### Crystals of three elements: volume per atom and density

Listed below are the volume per atom and density of 16 crystals of three elements, as calculated in VASP 6.6.1 with PW91. It should be kept in mind that the mean atomic mass follows from the formula and is therefore not an outcome of the calculations.

\begin{tabular}{lrrr}
\hline
crystal & volume per atom (Å³) & density (g/cm³) & mean atomic mass (u) \\
\hline
ZrAl8Co4 (I4/mmm) & 13.9 & 5.00 & 41.75 \\
GeSnO4 (Cmmm) & 11.2 & 6.31 & 42.56 \\
MoTe2O9 (Cmmm) & 15.0 & 4.58 & 41.26 \\
TiMoN2 (P3m1) & 10.0 & 7.15 & 42.96 \\
LaRu2Si2 (I4/mmm) & 18.0 & 7.32 & 79.44 \\
NbSi3C4 (P3m1) & 11.4 & 4.10 & 28.15 \\
Cu3AuSn4 (P2/m) & 20.5 & 8.72 & 107.81 \\
Zr3HfO8 (P-4m2) & 11.4 & 7.02 & 48.35 \\
ZrSiO4 (Cmmm) & 10.5 & 4.82 & 30.55 \\
CsCdCl3 (cubic perovskite) & 30.1 & 3.88 & 70.33 \\
Pd6Si2Ge (P-6) & 14.8 & 9.54 & 85.26 \\
Ti2SiGe (Pmma) & 17.6 & 4.63 & 49.11 \\
Si2GeC (P-4m2) & 15.3 & 3.82 & 35.20 \\
Ni4SiGe (P-6m2) & 11.5 & 8.04 & 55.91 \\
AlBN2 (P-4m2) & 8.2 & 3.34 & 16.45 \\
HfSiSe4 (P-4m2) & 23.3 & 6.20 & 87.08 \\
\hline
\end{tabular}

A tendency can be observed for the volume per atom to be larger in crystals whose mean atomic mass is higher, though not without exceptions. Zr3HfO8 departs from this tendency: its mean atomic mass is higher than that of Si2GeC (48.35 u against 35.20 u), yet its volume per atom is smaller (11.4 Å³ against 15.3 Å³). A further exception is found for TiMoN2 and NbSi3C4. Although TiMoN2 has the higher mean atomic mass (42.96 u against 28.15 u), its volume per atom of 10.0 Å³ is smaller than that of NbSi3C4, which is 11.4 Å³. Of the crystals in the table, CsCdCl3 has the largest volume per atom (30.1 Å³) and AlBN2 the smallest (8.2 Å³).